## Surface energy, density of states near the Fermi level and net spin moment per atom of films with (10-10) faces

For 9 films with (10-10) faces, I calculated surface energy, density of states near the Fermi level and net spin moment per atom with PBEsol in VASP 6.6.1, and the table collects them.

| crystal | crystal structure | film | surface energy (J/m²) | DOS within 0.2 eV of the Fermi level (states/eV per atom) | net moment per atom (μB) |
|---|---|---|---|---|---|
| BaMoS3(10-10) | P6_3/mmc | 11.5 Å | 0.3 | 0.48 | 0.2 |
| MnSe(10-10) | NiAs type | 9.8 Å | 0.6 | 0.59 | 2.0 |
| MnPdTe2(10-10) | P-3m1 | 3.6 Å | 0.5 | 0.64 | 1.0 |
| Co(10-10) | hcp | 6.4 Å | 2.7 | 0.94 | 1.7 |
| CoAg(10-10) | NiAs type | 9.2 Å | 1.0 | 1.05 | 0.8 |
| FeSb(10-10) | NiAs type | 13.7 Å | 1.4 | 1.14 | 0.7 |
| CoPd(10-10) | R-3m | 4.6 Å | 2.0 | 1.28 | 1.1 |
| Co3Ni2Ir(10-10) | P-3m1 | 8.8 Å | 2.6 | 1.30 | 1.1 |
| NiPt(10-10) | R-3m | 6.2 Å | 2.3 | 1.67 | 0.6 |

NiPt(10-10) has the highest density of states near the Fermi level here (1.67 states/eV per atom), and BaMoS3(10-10) the lowest (0.48 states/eV per atom). There is a tendency for density of states near the Fermi level and surface energy to rise together: where the density of states near the Fermi level is higher, the surface energy is usually higher too. Compare CoPd(10-10) with Co(10-10): CoPd(10-10) has the higher density of states near the Fermi level, 1.28 states/eV per atom against 0.94 states/eV per atom, while its surface energy of 2.0 J/m² is lower than the 2.7 J/m² of Co(10-10).